For 14 crystals that contain lead, we calculated the effective hole mass and band gap with PBEsol, using VASP. The results are collected in the table below.

| crystal | hole mass (mₑ) | band gap (eV) |
|---|---|---|
| SrZr2PbO6 (Pmm2) | 0.8 | 3.4 |
| CsPbBr3 (Pnma) | 1.4 | 2.8 |
| ScTaPb2O6 (Imm2) | 0.5 | 2.7 |
| Zr2TiPb3O9 (Amm2) | 0.5 | 2.6 |
| Hf3SnPb2O9 (P4/mmm) | 0.5 | 2.1 |
| Hf2Pb3O7 (I4/mmm) | 0.5 | 2.0 |
| Ta2PbBi2O9 (I4/mmm) | 0.8 | 1.9 |
| Sn2Pb3O7 (I4/mmm) | 0.9 | 1.9 |
| SnPbBiSbCl2O4 (Amm2) | 1.9 | 1.8 |
| Zr3PbO8 (Cmmm) | 1.8 | 1.5 |
| Sc2ZrPbO6 (P4/mmm) | 1.1 | 0.8 |
| CsAgPb2I6 (P4/mmm) | 0.7 | 0.6 |
| Cu2GePbS4 (I-4) | 0.8 | 0.5 |
| Mg3Pb3SeS5 (P3m1) | 0.3 | 0.5 |

At the top end of the effective hole mass values sits SnPbBiSbCl2O4 with 1.9 mₑ. At the bottom end is Mg3Pb3SeS5 with 0.3 mₑ. We find no clear relation between the band gap and the effective hole mass in this table.